# Poisson's ratio and c-axis phonon-limited resistivity at 300 K computed for crystals that contain rhodium

The table listed the Poisson's ratio and c-axis phonon-limited resistivity at 300 K of 13 crystals that contain rhodium, calculated with PBEsol in the unnamed plane-wave code.

| crystal | structure | Poisson's ratio | c-axis phonon-limited resistivity at 300 K (μΩ cm) |
|---|---|---|---|
| PtRhIr2 | P4mm | 0.2722 | 9 |
| Al3NiRhRu | P4mm | 0.2612 | 8 |
| Al3NiRhIr | P4mm | 0.3139 | 15 |
| AgRhRu2 | P3m1 | 0.3108 | 27 |
| Cu6RhIr | P-6m2 | 0.4097 | 26 |
| TaAl2Rh | P4/mmm | 0.3163 | 28 |
| Al5RhW2 | P4/mmm | 0.3079 | 76 |
| Al3Rh2Ru | P4/mmm | 0.2596 | 5 |
| PtRhMo2 | P4mm | 0.3376 | 21 |
| Al4CuRh5 | P4/mmm | 0.2834 | 11 |
| AgRh3 | P4/mmm | 0.2926 | 8 |
| Al2RhIr | P3m1 | 0.3374 | 39 |
| AlNiRh | P3m1 | 0.3018 | 18 |

The c-axis phonon-limited resistivity at 300 K ranged from 5 μΩ cm for Al3Rh2Ru to 76 μΩ cm for Al5RhW2. A higher c-axis phonon-limited resistivity at 300 K mostly went together with a higher Poisson's ratio. Not every crystal followed this tendency. Al5RhW2, with a c-axis phonon-limited resistivity at 300 K of 76 μΩ cm, had a higher c-axis phonon-limited resistivity at 300 K than PtRhMo2 (21 μΩ cm), yet its Poisson's ratio of 0.3079 was lower than the 0.3376 of PtRhMo2.